Point defects in crystals that contain silicon, calculated maximum atomic spin moment and maximum gap near the Fermi level

The maximum atomic spin moment and maximum gap near the Fermi level given here for 7 point defects in crystals that contain silicon come from vdW-DF calculations in SIESTA 5.4.2. Before these calculations, each structure was relaxed with PBEsol.

```
crystal    crystal structure                                      defect  max. spin moment of an atom (μB)  max. gap near the Fermi level (eV)
Mg2SiGeN4               P2_1                   S-doped, cell of 32 atoms                              0.31                                 2.7
Hf2SiGeO8              I-4m2                                     12.5% N                              0.81                                 3.1
ZnSiN2                   R3m  N vacancy (next to 1 Si), cell of 27 atoms                              0.23                                 1.2
ScInSi2O7                 C2                                     14.3% N                              0.76                                 2.0
HfSi3O8                 C2/m                                     12.5% N                              0.85                                 1.8
Al2SiO5                  P-1  Si vacancy (site 1 of 2), cell of 31 atoms                              0.90                                 4.6
Si3N4                 P6_3/m                Si vacancy, cell of 27 atoms                              0.91                                 3.6
```

Where the maximum atomic spin moment is larger, the maximum gap near the Fermi level is mostly larger as well. The tendency fails for HfSi3O8 with 12.5% N compared with S-doped Mg2SiGeN4: maximum atomic spin moment 0.85 μB against 0.31 μB, yet maximum gap near the Fermi level 1.8 eV against 2.7 eV, so its maximum gap near the Fermi level is smaller despite its larger maximum atomic spin moment. The largest maximum atomic spin moment belongs to the Si vacancy in Si3N4 (0.91 μB), the smallest maximum atomic spin moment to the N vacancy in ZnSiN2 (0.23 μB). Mean maximum atomic spin moment: 0.83 μB for the 4 crystals that contain oxygen, 0.48 μB for the rest.